**Table of effective electron mass, shear modulus, mean nearest-neighbour distance and bulk modulus for crystals of four elements**

For each of 8 crystals of four elements, the table records the effective electron mass, shear modulus, mean nearest-neighbour distance and bulk modulus as calculated with PBE in the unnamed code.

| crystal | structure | electron mass (mₑ) | shear modulus (GPa) | mean nearest-neighbour distance (Å) | bulk modulus (GPa) |
|---|---|---|---|---|---|
| SiGeSn2O8 | Cmm2 | 0.217 | 110.04 | 1.890 | 194 |
| Zn2GeSnO6 | R3 | 0.194 | 82.19 | 1.971 | 179 |
| ScAlIn2N4 | Cm | 0.178 | 58.30 | 2.020 | 140 |
| ScInGe2O7 | C2 | 0.365 | 49.68 | 1.833 | 134 |
| ScAl2InO6 | P2_1/c | 0.363 | 61.63 | 1.851 | 130 |
| V2MnCdO7 | C2 | 1.991 | 20.14 | 1.801 | 81 |
| Ca4BiPO | I4mm | 0.261 | 34.13 | 2.599 | 48 |
| RbNaH2O2 | Pm | 0.527 | 5.71 | 1.505 | 13 |

No crystal in the table exceeds the effective electron mass of V2MnCdO7, which is 1.991 mₑ, and none falls below that of ScAlIn2N4, which is 0.178 mₑ. On the whole, the effective electron mass is smaller where the mean nearest-neighbour distance is larger. Compared with Zn2GeSnO6, Ca4BiPO has the larger mean nearest-neighbour distance (2.599 Å against 1.971 Å) and yet the larger effective electron mass (0.261 mₑ against 0.194 mₑ).